Calculated band gap and electron affinity of films that contain tin

Below are 19 films that contain tin with their band gap and electron affinity. Every value comes from an HSEsol calculation in VASP 6.6.1. All calculations start from structures that had been relaxed with PBEsol.

```
crystal,crystal structure,film,band gap (eV),electron affinity (eV)
SnF2(001),P2_12_12_1,16.3 Å,4.257,2.067
SnC(10-10),P6_3mc,"6.2 Å, H-capped",3.097,2.083
SiGeSn2(11-20),R3m,"4.3 Å, H-capped",2.370,2.990
Si3Sn(11-20),R3m,"6.1 Å, H-capped",2.045,3.200
Si5Sn(11-20),P3m1,"7.9 Å, H-capped",1.745,3.380
Sn2TeSe(11-20),R-3m,4.3 Å,1.587,3.556
SnPb2S3(100),Immm,8.3 Å,1.498,3.378
Si3GeSn2(100),I-4m2,"8.3 Å, H-capped",1.489,3.424
SnSO(001),P2_13,5.7 Å,1.415,5.373
Si2Sn(100),I4_1/amd,"8.2 Å, H-capped",1.318,3.493
Ge2SnSe3(010),Cm,8.0 Å,1.274,3.907
Si2Ge3Sn(010),Imm2,"12.1 Å, H-capped",1.145,3.450
SiGeSn(100),C2/m,"12.4 Å, H-capped",1.048,3.752
Sn3N4(0001),P6_3/m,6.9 Å,0.895,5.022
Ge4SnTe5(010),Cm,8.4 Å,0.870,3.978
Sn2Sb2Te5(010),Cm,6.2 Å,0.779,3.811
SnPbSeS(11-20),R3m,6.3 Å,0.586,3.917
SnTe(001),rock salt,9.4 Å,0.506,3.810
ZnSnSb2(110),I-42d,8.9 Å,0.498,4.402
```

The band gap and the electron affinity tend to move in opposite directions: a larger band gap usually comes with a smaller electron affinity. The tendency does not hold for SnSO(001) and SnTe(001). The band gap of SnSO(001) is larger (1.415 eV against 0.506 eV), but its electron affinity is larger (5.373 eV against 3.810 eV). The band gap ranges from 0.498 eV for ZnSnSb2(110) to 4.257 eV for SnF2(001).